Density of states near the Fermi level, work function and mean nearest-neighbour distance in a set of films that contain titanium

We used CP2K 2026.2 with PBE to calculate the density of states near the Fermi level, work function and mean nearest-neighbour distance of 10 films that contain titanium. The table shows what came out.

```
crystal             crystal structure                     film  DOS within 0.2 eV of the Fermi level (states/eV per atom)  work function (eV)  mean nearest-neighbour distance (Å)
TiVS2(010)                          –  12 Å, Ti at the surface                                                        0.7                 2.8                                 2.34
HfTi2N3(001)                     Immm                   13.7 Å                                                        0.4                 3.2                                 2.12
TiNbSi2(100)                     Immm                    3.6 Å                                                        1.2                 3.6                                 2.54
TiSi2(001)                       Fddd                    6.4 Å                                                        0.9                 3.9                                 2.54
TiSe(001)                        Pnma                   12.3 Å                                                        1.2                 4.0                                 2.54
Hf2Ti2Si6GeSn(100)                  –   9 Å, Sn at the surface                                                        0.5                 4.1                                 2.57
TiMo(010)                        Cmmm                    9.3 Å                                                        1.2                 4.5                                 2.68
TiGe2(010)                       Fddd                   13.0 Å                                                        0.5                 4.6                                 2.63
TiAl3Pt(001)                        –  10 Å, Pt at the surface                                                        0.8                 4.9                                 2.62
TiW2(001)                        Fmmm                   20.0 Å                                                        1.0                 5.2                                 2.71
```

When we compare the mean nearest-neighbour distance with the work function, we see that a larger mean nearest-neighbour distance usually comes with a larger work function. TiMo(010) and TiAl3Pt(001) depart from this pattern. The mean nearest-neighbour distance is larger for TiMo(010) (2.68 Å) than for TiAl3Pt(001) (2.62 Å), yet the work function of TiMo(010), at 4.5 eV, is smaller than the 4.9 eV found for TiAl3Pt(001).